Listed here are 16 films that contain phosphorus with their ionisation energy, electron affinity and band gap. These are calculated values, obtained with HSE06 in VASP, not measurements. The crystal structures were relaxed beforehand with PBEsol, a different method from the one used for the values here.

```
crystal             crystal structure                    film  ionisation energy (eV)  electron affinity (eV)  band gap (eV)
Al3In2P5(11-20)                   R3m                   8.0 Å                    5.98                     4.0          2.018
InP(10-10)                   wurtzite                  10.8 Å                    5.53                     3.7          1.798
AlInP2(11-20)                    P3m1                   6.0 Å                    6.02                     4.2          1.816
MgZnPI(11-20)                    P3m1                   6.4 Å                    5.70                     3.2          2.488
AlInAsP(11-20)                   P3m1                   8.2 Å                    5.89                     3.5          2.346
Al3AsP2(100)                        –  8 Å, As at the surface                    6.16                     4.1          2.042
Mg5Si5As8P2(11-20)                  –  10 Å, P at the surface                    5.16                     4.1          1.047
In4BiSbP2(11-20)                    –  9 Å, Bi at the surface                    4.93                     3.5          1.471
Al2InP3(010)                     Imm2                  11.9 Å                    6.00                     4.2          1.760
Al2GaP3(11-20)                   P3m1                   7.7 Å                    6.13                     4.1          2.035
Al3Sb2P(100)                   Cmc2_1                  12.5 Å                    5.58                     3.7          1.836
Ga2InSb2P(100)                  I-4m2                   4.3 Å                    4.91                     3.9          1.060
Al5As3P2(100)                   I-4m2                   7.9 Å                    5.96                     4.1          1.843
Al2BAs2P(010)                       –  11 Å, P at the surface                    5.10                     3.8          1.294
Al4AsP3(010)                       Cm                   7.8 Å                    6.15                     4.1          2.021
Ca4P2O(100)                    I4/mmm                   4.5 Å                    3.35                     1.8          1.552
```

Among these crystals the band gap is largest for MgZnPI(11-20) and smallest for Mg5Si5As8P2(11-20), with values of 2.488 eV and 1.047 eV. The ionisation energy and the band gap tend to go together here. Where the ionisation energy is higher, the band gap is mostly larger as well. AlInP2(11-20) and MgZnPI(11-20) show an exception. The ionisation energy is higher for AlInP2(11-20) (6.02 eV, against 5.70 eV for MgZnPI(11-20)), yet the band gap of AlInP2(11-20) is smaller: 1.816 eV against 2.488 eV.